# Computed longitudinal speed of sound, Debye temperature and bulk modulus for crystals of three elements

For 13 crystals of three elements, the longitudinal speed of sound, Debye temperature and bulk modulus given in the table were obtained from LDA calculations performed with CP2K 2026.2.

```
crystal,longitudinal speed of sound (km/s),elastic Debye temperature (K),bulk modulus (GPa)
Sc2InN3 (P-3m1),8.1,686,215.26
AlGa2P3 (I-4m2),6.7,470,89.58
Al3As2P (I-4m2),6.4,435,79.00
ScBSe3 (I-4m2),5.5,369,90.34
AlGa2As3 (P3m1),5.2,357,73.94
CsBiO3 (cubic perovskite),4.8,375,92.97
ZnCd2S3 (P3m1),4.5,255,69.00
Na3AsS4 (I-43m),4.1,256,31.40
CdSnAs2 (P-4m2),3.9,226,58.37
GaIn2Sb3 (I-4m2),3.8,217,48.89
SnPb3Se4 (Cmmm),3.6,226,59.32
KInSe2 (I4/mcm),3.2,204,28.35
LaTlHg2 (Heusler),2.6,123,67.29
```

A higher Debye temperature is mostly found in crystals whose bulk modulus is also higher. Not all pairs follow the trend. For LaTlHg2, the bulk modulus is higher than for Na3AsS4 (67.29 GPa against 31.40 GPa), while the Debye temperature of LaTlHg2 (123 K) is lower than that of Na3AsS4 (256 K). Another case of this kind is ScBSe3, whose bulk modulus of 90.34 GPa exceeds the 79.00 GPa of Al3As2P, yet whose Debye temperature of 369 K is lower than the corresponding 435 K. The bulk modulus is highest for Sc2InN3 (215.26 GPa) and lowest for KInSe2 (28.35 GPa).